## Formation energy and minimum direct gap, calculated for crystals of space group Pm

We calculated formation energy and minimum direct gap for 10 crystals of space group Pm with PBEsol, running VASP. The values follow. The mean atomic mass is not a calculated result but follows from the formula.

| crystal | formation energy (eV/atom) | mean atomic mass (u) | minimum direct gap (eV) |
|---|---|---|---|
| CdSnH2O4 | -1.38 | 37.1 | 1.055 |
| Y2GaBN4 | -1.09 | 39.3 | 1.824 |
| Mg2Zn3Cd3O8 | -1.59 | 44.4 | 0.500 |
| Mg4Se3S | -1.27 | 45.8 | 2.668 |
| Ga2InBP4 | -0.16 | 48.6 | 0.363 |
| La3YO6 | -3.54 | 60.2 | 3.914 |
| ScAlGaInAs4 | -0.39 | 69.5 | 0.584 |
| Nb2SnPb3O9 | -1.95 | 71.3 | 2.011 |
| MgZnCd2Te4 | -0.48 | 103.1 | 0.963 |
| Cd2Pb6Se5S3 | -0.51 | 122.4 | 0.409 |

The largest minimum direct gap is that of La3YO6, at 3.914 eV, and the smallest is that of Ga2InBP4, at 0.363 eV. Crystals with a higher formation energy mostly have a smaller minimum direct gap.

An exception is Y2GaBN4. Its formation energy, -1.09 eV/atom, is higher than that of Mg2Zn3Cd3O8, -1.59 eV/atom, but its minimum direct gap, 1.824 eV, is larger than the 0.500 eV of Mg2Zn3Cd3O8. Minimum direct gap values of 0.584 eV for ScAlGaInAs4 and 0.409 eV for Cd2Pb6Se5S3 give another exception: the minimum direct gap of ScAlGaInAs4 is larger, although its formation energy is higher (-0.39 eV/atom against -0.51 eV/atom). The minimum direct gap averages 0.732 eV among the 4 crystals that contain cadmium and 1.894 eV among the rest.